## Effective electron mass and minimum direct gap in crystals that contain germanium

Calculations with LDA in SIESTA give the effective electron mass and minimum direct gap shown here. The set holds 9 crystals that contain germanium. Each crystal structure was first relaxed with PBE, then used in these calculations.

| crystal | structure | electron mass (mₑ) | minimum direct gap (eV) |
|---|---|---|---|
| SiGeSn2O8 | Pmmm | 0.19 | 0.6 |
| NaInGeS4 | P6_3 | 0.18 | 0.9 |
| ZrGeO4 | Cmmm | 0.34 | 1.0 |
| ZrSiGe2O6 | P4/mmm | 0.23 | 1.2 |
| SrGeO3 | R32 | 0.33 | 1.4 |
| Na2In2GeS6 | Cc | 0.27 | 2.1 |
| Ga2Ge2O7 | C2/c | 0.28 | 2.2 |
| SiGeN2O | Cm | 0.59 | 3.4 |
| SiGeO4 | F-43m | 0.58 | 3.9 |

SiGeN2O has the largest effective electron mass in the table, at 0.59 mₑ. NaInGeS4 has the smallest effective electron mass, at 0.18 mₑ. Effective electron mass and minimum direct gap tend to move together. Where the effective electron mass is larger, the minimum direct gap is mostly larger. Not every crystal fits. ZrGeO4 has a larger effective electron mass than Na2In2GeS6 (0.34 mₑ against 0.27 mₑ), but a smaller minimum direct gap (1.0 eV against 2.1 eV).

A caution: some of these crystals exist only on paper. Calculations of this kind do not show which ones can be made.